**Crystals that contain selenium: formation energy, shear modulus and mean nearest-neighbour distance**

I ran 14 crystals that contain selenium through the unnamed code at the rVV10 level. The table gives their formation energy, shear modulus and mean nearest-neighbour distance.

```
crystal	structure	formation energy (eV/atom)	shear modulus (GPa)	mean nearest-neighbour distance (Å)
Bi2TeSe2	R-3m	-0.30	21.07	3.0037
Ga2Te2Se	R-3m	-0.20	9.95	2.7961
Sc2TeSe2	R3m	-1.47	20.53	2.7651
GePb3Se4	R-3m	-0.32	13.18	2.7330
Zr2TeSe2S	P3m1	-1.15	13.17	2.7307
W2Te3Se	P3m1	-0.07	30.11	2.7079
Mo2Te3Se	P3m1	-0.26	27.41	2.7045
NbFeTe2Se2	P-6m2	-0.22	12.57	2.6562
Hf3TaSe6S2	P2/m	-1.22	24.94	2.6183
Ge2SeS	P2_1/m	-0.34	16.77	2.5202
SiSe2	CdI2 type	-0.23	24.06	2.5105
As3PSe6	Pm	-0.07	18.59	2.4956
Ga4TeSeS2	P3m1	-0.55	17.65	2.4785
ReSeS	R3m	-0.19	17.80	2.4691
```

There is no clear trend between shear modulus and mean nearest-neighbour distance in these crystals. The highest shear modulus in the table belongs to W2Te3Se (30.11 GPa). The lowest belongs to Ga2Te2Se (9.95 GPa).